This table covers 12 gallium vacancies. It shows the defect formation energy, maximum shift of a host atom and outward shift of the neighbours of each. The values were computed with PET-OMat-S+D3(BJ), using UPET 0.3.1.

| crystal | crystal structure | defect | defect formation energy (eV) | max. shift of a host atom (Å) | mean outward shift of neighbours (Å) |
|---|---|---|---|---|---|
| GaInO3 | R3c | Ga vacancy, cell of 39 atoms | 8.874 | 0.24 | 0.18 |
| GaAl3N4 | P-43m | Ga vacancy, cell of 31 atoms | 7.860 | 0.13 | 0.13 |
| GaN | zinc blende | Ga vacancy, cell of 31 atoms | 7.713 | 0.19 | 0.19 |
| GaAlN2 | P3m1 | Ga vacancy (site 2 of 2), cell of 31 atoms | 7.316 | 0.15 | 0.14 |
| LiGaS2 | P3m1 | Ga vacancy, cell of 35 atoms | 4.298 | 0.89 | −0.22 |
| AlGaInP3 | C2 | Ga vacancy (site 1 of 2), cell of 35 atoms | 4.200 | 0.70 | −0.31 |
| GaIn2P3 | P3m1 | Ga vacancy, cell of 23 atoms | 4.139 | 0.55 | −0.15 |
| Al2GaAs3 | P3m1 | Ga vacancy, +1% biaxial strain in the (0001) plane, cell of 53 atoms | 3.391 | 0.34 | −0.29 |
| Ga3InAs4 | Amm2 | Ga vacancy (site 2 of 2), cell of 31 atoms | 2.948 | 0.30 | −0.25 |
| AlGa3Sb4 | Pmm2 | Ga vacancy (site 1 of 2), cell of 31 atoms | 1.897 | 0.40 | −0.39 |
| GaS | R-3m | Ga vacancy, +2.4% biaxial strain in the (0001) plane, cell of 51 atoms | 0.769 | 1.20 | −0.62 |
| KGa3 | I-4m2 | Ga vacancy (4-fold site), cell of 23 atoms | 0.706 | 0.56 | −0.56 |

Crystals with a larger maximum shift of a host atom mostly have a smaller outward shift of the neighbours. This is a tendency, not a strict rule. An exception: the Ga vacancy in LiGaS2 has a maximum shift of a host atom of 0.89 Å, above the 0.40 Å of the Ga vacancy in AlGa3Sb4. Its outward shift of the neighbours, −0.22 Å, is larger than the −0.39 Å of the Ga vacancy in AlGa3Sb4. The Ga vacancy in GaIn2P3 and the Ga vacancy in KGa3 have nearly the same maximum shift of a host atom, 0.55 Å and 0.56 Å. Their outward shift of the neighbours differs clearly, −0.15 Å against −0.56 Å.

Each defect is neutral. Its energy assumes that atoms come from or go to the pure elements.